Calculated volume per atom, density and band gap for crystals that contain rubidium

Entries: 12 crystals that contain rubidium. Columns: volume per atom, density and band gap, as calculated with PBEsol in CP2K. The mean atomic mass is not a calculated result. It follows from the formula.

| crystal | structure | volume per atom (Å³) | mean atomic mass (u) | density (g/cm³) | band gap (eV) |
|---|---|---|---|---|---|
| RbSbP2 | Fd-3m | 47.92 | 67.3 | 2.33 | 0.0 |
| RbHgBr3 | cubic perovskite | 34.26 | 105.2 | 5.10 | 0.0 |
| CsRb3Au7Sn2 | R3m | 30.73 | 154.3 | 8.34 | 0.0 |
| Rb2CaHfSe4 | C2/m | 28.94 | 88.2 | 5.06 | 0.9 |
| RbAu3Se2 | P-3m1 | 27.99 | 139.1 | 8.25 | 0.9 |
| CsRbAl2Cl6 | F-43m | 27.64 | 48.5 | 2.91 | 1.7 |
| Cs3RbAg2Bi2F12 | P-4m2 | 20.47 | 67.3 | 5.46 | 2.4 |
| CsRbAgBiF6 | F-43m | 20.34 | 64.9 | 5.30 | 2.3 |
| RbCdF3 | cubic perovskite | 17.48 | 51.0 | 4.84 | 2.9 |
| RbHf2GaO6 | P4/mmm | 14.31 | 60.8 | 7.06 | 1.6 |
| RbTaN2 | R-3m | 14.27 | 73.6 | 8.56 | 1.0 |
| Rb2TaNbO6 | Fm-3m | 13.12 | 54.1 | 6.84 | 1.6 |

The band gap tends to fall as the mean atomic mass rises, with some exceptions. The comparison between Cs3RbAg2Bi2F12 and Rb2TaNbO6 breaks the pattern. The mean atomic mass is 67.3 u for Cs3RbAg2Bi2F12 and 54.1 u for Rb2TaNbO6, but the band gap of Cs3RbAg2Bi2F12, 2.4 eV, is larger than the 1.6 eV found for Rb2TaNbO6.

Rb2CaHfSe4 against RbSbP2 breaks the tendency too. The mean atomic mass of Rb2CaHfSe4 is higher (88.2 u vs. 67.3 u), but its band gap, 0.9 eV, is larger than the 0.0 eV of RbSbP2. Crystals that contain fluorine, 3 in all, show a mean band gap of 2.5 eV. For the others the mean is 0.9 eV.